# Comparing band gap, formation energy and effective electron mass in crystals that contain oxygen

Each row is one of 12 crystals that contain oxygen, with its band gap, formation energy and effective electron mass as calculated with r2SCAN in VASP 6.6.1.

\begin{tabular}{lrrr}
\hline
crystal & band gap (eV) & formation energy (eV/atom) & electron mass (mₑ) \\
\hline
Y2HfTiO7 (Cm) & 3.21 & -3.72 & 2.44 \\
LaScAl2O6 (R32) & 4.18 & -3.55 & 2.09 \\
SrTiAl2O6 (P4/mmm) & 0.55 & -2.94 & 0.98 \\
ZrHf2SiO8 (Cmm2) & 3.19 & -3.50 & 0.83 \\
Y2O3 (Ia-3) & 4.67 & -3.94 & 0.55 \\
Y2SiSnO7 (Cm) & 4.43 & -3.11 & 0.52 \\
Pb2OF2 (P4\_2/nmc) & 3.20 & -2.14 & 0.50 \\
MoTe3O12 (P4/mmm) & 0.73 & -1.16 & 0.38 \\
SiGeSn2O8 (I-4) & 2.40 & -2.02 & 0.24 \\
Ga2O3 (Pbcn) & 3.16 & -2.04 & 0.23 \\
ScAlBi2O6 (P4/mmm) & 1.27 & -2.21 & 0.19 \\
SrGe2PbO6 (R-3m) & 0.65 & -2.00 & 0.17 \\
\hline
\end{tabular}

Nothing in the table has a formation energy above that of MoTe3O12, −1.16 eV/atom, or below that of Y2O3, −3.94 eV/atom. Broadly, crystals with a higher formation energy have a smaller effective electron mass, though not every pair follows this. Take MoTe3O12 and ScAlBi2O6, though. The formation energy of MoTe3O12 is higher, −1.16 eV/atom to −2.21 eV/atom, but its effective electron mass, at 0.38 mₑ, is larger than the 0.19 mₑ of ScAlBi2O6. Look at LaScAl2O6 and ZrHf2SiO8. Their formation energy is nearly the same (−3.55 eV/atom, −3.50 eV/atom), but the effective electron mass is not: 2.09 mₑ for LaScAl2O6, 0.83 mₑ for ZrHf2SiO8.